The table lists the mean nearest-neighbour distance and minimum direct gap of 9 films that contain scandium. All values were calculated with r2SCAN in VASP 6.6.1.

| crystal | crystal structure | film | mean nearest-neighbour distance (Å) | minimum direct gap (eV) |
|---|---|---|---|---|
| Sc3AlN4(11-20) | R-3m | 6.2 Å | 2.0002 | 1.86 |
| Sc2SeC(11-20) | R3m | 5.6 Å | 2.2208 | 1.11 |
| Sc2AlIn3N6(010) | C2/m | 14.4 Å | 2.1506 | 0.63 |
| ScGaO3(001) | Pnma | 5.0 Å | 1.9343 | 3.44 |
| ScOF(010) | P2_1/c | 10.2 Å | 2.0301 | 3.09 |
| Sc4InN5(110) | I4/mmm | 9.0 Å | 2.2054 | 1.25 |
| ScN(110) | zinc blende | 8.6 Å | 2.0589 | 2.09 |
| YScInN3(010) | Imm2 | 7.1 Å | 2.2929 | 1.82 |
| Sc3InN4(100) | I4/mmm | 4.5 Å | 2.1702 | 1.65 |

Crystals with a larger mean nearest-neighbour distance mostly have a smaller minimum direct gap. Not every pair follows the trend. For YScInN3(010), the mean nearest-neighbour distance is 2.2929 Å and the minimum direct gap is 1.82 eV. For Sc2AlIn3N6(010), they are 2.1506 Å and 0.63 eV. So YScInN3(010) has the larger mean nearest-neighbour distance but the larger minimum direct gap. No crystal in the table has a minimum direct gap above that of ScGaO3(001), which is 3.44 eV. No crystal has one below that of Sc2AlIn3N6(010), which is 0.63 eV.